The table lists the substitution energy, change in volume per atom, distance to the site's neighbours and density of states near the Fermi level of 8 phosphorus-doped crystals, calculated at the PBEsol level with the unnamed plane-wave code.

```
crystal     crystal structure                     defect  substitution energy (eV)  change in volume (%)  mean distance to neighbours (Å)  DOS within 0.4 eV of the Fermi level (states/eV per atom)
BaCu6As2               P4/mmm  P-doped, cell of 36 atoms                    -0.254                  -0.7                           2.3333                                                       0.30
ThSiS                  I4/mmm  P-doped, cell of 30 atoms                     1.596                   0.4                           2.8461                                                       0.24
ZrB2                   P6/mmm  P-doped, cell of 24 atoms                     1.958                   2.6                           1.9517                                                       0.20
Hf5Te4                   I4/m  P-doped, cell of 27 atoms                    -0.465                  -1.1                           2.6737                                                       0.58
Ni2B                   I4/mcm  P-doped, cell of 24 atoms                    -0.152                   3.2                           2.2092                                                       0.63
Ti4NbAl2C3                R3m  P-doped, cell of 40 atoms                     1.521                   2.1                           2.2858                                                       0.37
NbSi4C5                  Imm2  P-doped, cell of 50 atoms                     0.791                   2.3                           2.2051                                                       0.23
Zr3InN2              P6_3/mmc  P-doped, cell of 36 atoms                     2.186                   2.5                           2.4593                                                       0.45
```

Crystals with a larger distance to the site's neighbours tend to have a smaller change in volume per atom. One departure from the trend concerns P-doped Zr3InN2 and P-doped Ti4NbAl2C3: the distance to the site's neighbours of P-doped Zr3InN2 is larger (2.4593 Å versus 2.2858 Å), yet its change in volume per atom (2.5 %) is larger than that of P-doped Ti4NbAl2C3 (2.1 %). Of all entries, P-doped Ni2B shows the largest change in volume per atom, 3.2 %, whereas the change in volume per atom of P-doped Hf5Te4, -1.1 %, is the smallest. The energies listed correspond to neutral defects, with the pure elements serving as the reservoir for exchanged atoms.